**Bulk modulus, Debye temperature, Poisson's ratio and Young's modulus of crystals that contain tellurium, calculated values**

The table below lists the bulk modulus, Debye temperature, Poisson's ratio and Young's modulus of 12 crystals that contain tellurium. I calculated all values with PBE+D3 in CP2K 2026.2.

\begin{tabular}{lrrrrr}
\hline
crystal & structure & bulk modulus (GPa) & elastic Debye temperature (K) & Poisson's ratio & Young's modulus (GPa) \\
\hline
TeSO6 & R-3 & 115.3 & 718.74 & 0.12 & 266 \\
Cd5Hg2TeS6 & R3m & 53.4 & 175.15 & 0.38 & 38 \\
AlInCu2Te4 & I-4 & 53.4 & 207.99 & 0.33 & 54 \\
Cd3TeSeS & P3m1 & 48.1 & 164.76 & 0.38 & 34 \\
Hg3TeSeS & P3m1 & 46.4 & 124.60 & 0.40 & 29 \\
GaAgTe2 & I-42d & 46.4 & 176.36 & 0.35 & 43 \\
InTe & NiAs type & 43.4 & 201.59 & 0.27 & 60 \\
ZnHg2Te3 & I-4m2 & 43.0 & 148.66 & 0.35 & 39 \\
Cd3HgTe4 & P-43m & 39.5 & 144.14 & 0.36 & 33 \\
CdTe & wurtzite & 39.5 & 147.30 & 0.36 & 32 \\
HgTe & wurtzite & 39.0 & 120.69 & 0.37 & 29 \\
LiSbTe2 & R-3m & 37.5 & 219.62 & 0.24 & 58 \\
\hline
\end{tabular}

In most cases, the crystal with the higher Young's modulus also has the higher Debye temperature. The tendency does not hold for InTe and AlInCu2Te4: although the Young's modulus of InTe (60 GPa) is higher than that of AlInCu2Te4 (54 GPa), the Debye temperature of InTe (201.59 K) is lower than that of AlInCu2Te4 (207.99 K). A calculation of this type does not tell me whether a crystal can be made, and some of those listed exist only on paper.